## Density, band gap and effective electron mass for a set of crystals that contain oxygen

The table lists density, band gap and effective electron mass for 8 crystals that contain oxygen, calculated with optB88-vdW in CP2K 2026.2.

\begin{tabular}{lrrrr}
\hline
crystal & structure & density (g/cm³) & band gap (eV) & electron mass (mₑ) \\
\hline
Ti2CO2 & I-4m2 & 3.610 & 1.0 & 0.720 \\
Na2O & antifluorite & 2.445 & 2.0 & 0.329 \\
GeO2 & Fd-3m & 2.712 & 2.5 & 0.323 \\
Sr2TiSnO6 & I4/m & 5.598 & 2.7 & 0.548 \\
Ca2TaBiO6 & I4/m & 6.561 & 2.7 & 0.608 \\
SrZrO3 & cubic perovskite & 5.179 & 3.3 & 0.495 \\
Si3GeO8 & P2/m & 4.671 & 3.5 & 0.436 \\
HfO2 & I4\_1/amd & 8.394 & 4.5 & 0.608 \\
\hline
\end{tabular}

The density ranges from 2.445 g/cm³ for Na2O to 8.394 g/cm³ for HfO2. The data show a tendency for density to increase with band gap: entries with a larger band gap mostly have a higher density. The tendency does not hold for Si3GeO8 compared with Ca2TaBiO6. With band gap values of 3.5 eV and 2.7 eV, their densities are 4.671 g/cm³ and 6.561 g/cm³, so the density of Si3GeO8 is lower.